### Table of work function and density of states near the Fermi level for films with (11-20) faces

Calculated values of work function and density of states near the Fermi level are tabulated for 16 films with (11-20) faces. The method is PBEsol and the program SIESTA. The crystal structures had previously been relaxed with PBE.

```
crystal            crystal structure   film  work function (eV)  DOS within 0.2 eV of the Fermi level (states/eV per atom)
TiMnSbAs(11-20)                 P3m1  3.7 Å                5.04                                                       0.47
MoSiC2(11-20)                    R3m  4.7 Å                4.53                                                       0.42
CoCuSi4(11-20)                  R-3m  3.9 Å                4.48                                                       0.40
NiPd(11-20)                     R-3m  9.4 Å                4.46                                                       1.73
Si6SnC(11-20)                    R3m  7.5 Å                4.42                                                       0.20
CoCu(11-20)                  WC type  5.0 Å                4.22                                                       1.17
Ru(11-20)                        hcp  4.1 Å                4.21                                                       1.52
FePd(11-20)                     R-3m  6.8 Å                4.20                                                       0.98
Al2Tl2CoAu(11-20)               R-3m  8.4 Å                4.14                                                       0.63
GeSnC2(11-20)                    R3m  3.4 Å                4.12                                                       0.39
Re(11-20)                        hcp  8.3 Å                4.01                                                       0.78
Al3Cu(11-20)                    R-3m  8.5 Å                3.83                                                       0.32
La2Au2SnAs(11-20)              P-6m2  7.0 Å                3.74                                                       0.44
HfTiCN(11-20)                    R3m  7.9 Å                3.12                                                       0.28
TiAl(11-20)                  WC type  5.8 Å                3.10                                                       0.69
ZrHfCN(11-20)                    R3m  4.9 Å                3.00                                                       0.38
```

The density of states near the Fermi level does not follow the work function in any evident way in these data.